## Computed phonon-limited electron mobility at 300 K and electronic permittivity for crystals of three elements

The table lists the phonon-limited electron mobility at 300 K and electronic permittivity of 9 crystals of three elements, calculated with PBEsol in Quantum ESPRESSO. Mobilities combine HSE06 bands (VASP) with GGA electron–phonon couplings (Quantum ESPRESSO).

| crystal | structure | electron mobility at 300 K (cm²/(V s)) | electronic relative permittivity |
|---|---|---|---|
| YScN2 | P3m1 | 75.20 | 7.177 |
| HfPtSi | half-Heusler | 56.76 | 15.311 |
| HfSiC2 | P3m1 | 570.32 | 11.918 |
| Sc2InN3 | Immm | 339.64 | 9.470 |
| SiGeO4 | Cmmm | 323.62 | 3.904 |
| Mg2ZnO3 | I4/mmm | 266.22 | 3.897 |
| Al2GaN3 | Immm | 497.68 | 5.981 |
| AlB3N4 | P-43m | 745.56 | 4.722 |
| Al2GaN3 | I4/mmm | 317.61 | 5.985 |

No clear relation between the electronic permittivity and the phonon-limited electron mobility at 300 K appeared in this table. AlB3N4 had the highest phonon-limited electron mobility at 300 K, at 745.56 cm²/(V s), and HfPtSi the lowest, at 56.76 cm²/(V s).